Each row of the table is one of 9 crystals of space group R-3 that contain oxygen. The columns give the elastic constant C33, formation energy and elastic constant C44. All entries were obtained with SevenNet-0 in SevenNet.

```
crystal     C33 (GPa)  formation energy (eV/atom)  C44 (GPa)
Li16Sb2N8O     109.66                       -0.60       66.1
TaSn2BiO6       72.95                       -1.74       43.8
SiPbB2O6       124.44                       -2.26       34.8
La2SnPbO6       96.98                       -2.41       28.8
Sr2TaBiO6      170.17                       -2.58       41.2
La2AlInO6      246.63                       -2.90       41.7
YAlO3          268.07                       -3.20       71.9
ScAlO3         315.77                       -3.27       97.8
La2ScAlO6      258.26                       -3.44       36.0
```

The table shows a tendency. A higher formation energy usually comes with a lower elastic constant C33. Compare Li16Sb2N8O with TaSn2BiO6. Li16Sb2N8O has the higher formation energy of the two, -0.60 eV/atom against -1.74 eV/atom. Its elastic constant C33 is still higher, 109.66 GPa against 72.95 GPa. This pair is an exception. The 4 crystals that contain aluminium have a mean formation energy of -3.20 eV/atom. The others have a mean of -1.92 eV/atom. The highest formation energy in the table belongs to Li16Sb2N8O, with -0.60 eV/atom. The lowest belongs to La2ScAlO6, with -3.44 eV/atom.

Calculations of this kind leave open whether each crystal can be made. Some of the crystals exist only on paper.